The table lists the degree of spin polarisation near the Fermi level, Fermi velocity and density of states near the Fermi level of 6 crystals of space group P4/mmm that contain ruthenium, calculated at the r2SCAN level with VASP 6.6.1. The crystal structures entering these calculations had been optimized with PBEsol.

```
crystal,degree of spin polarisation (%),mean Fermi velocity (×10⁵ m/s),DOS within 0.2 eV of the Fermi level (states/eV per atom)
Ta2FeRu,38.9,3.991,0.560
Nb2FeRu,28.7,3.558,0.680
ZrRuN2,48.6,3.510,0.558
Co2RhRu,1.1,3.180,1.281
Co2NiRu,35.1,2.929,1.086
V2FeRu,26.8,2.674,0.936
```

Among the crystals considered, ZrRuN2 has the highest degree of spin polarisation near the Fermi level (48.6 %), while Co2RhRu has the lowest (1.1 %). The data indicate an inverse tendency: where the degree of spin polarisation near the Fermi level is higher, the density of states near the Fermi level is mostly lower. A counterexample is given by Co2NiRu and Nb2FeRu. With a degree of spin polarisation near the Fermi level of 35.1 %, Co2NiRu exceeds Nb2FeRu (28.7 %) in this respect, but its density of states near the Fermi level, 1.086 states/eV per atom, is higher than the 0.680 states/eV per atom found for Nb2FeRu.